Using PBE in SIESTA, I worked out the lattice parameter a and formation energy for 9 crystals of space group Pm-3m that contain carbon, and these calculated values make up the table below.

```
crystal	a (Å)	formation energy (eV/atom)
Mg3GaC	4.4394	0.110
Ta4C	4.3221	-0.172
In4CN3	4.7740	0.497
GaFe3C	3.7813	-0.040
AlFe3C	3.7642	-0.154
Nb4CN3	4.4503	-1.044
V4C	3.9738	-0.145
La3InC	5.2666	-0.345
Nb4C3N	4.4795	-0.793
```

Looking at the formation energy, the two ends of the range are In4CN3 at 0.497 eV/atom and Nb4CN3 at -1.044 eV/atom. No clear trend links the lattice parameter a to the formation energy in this set of results.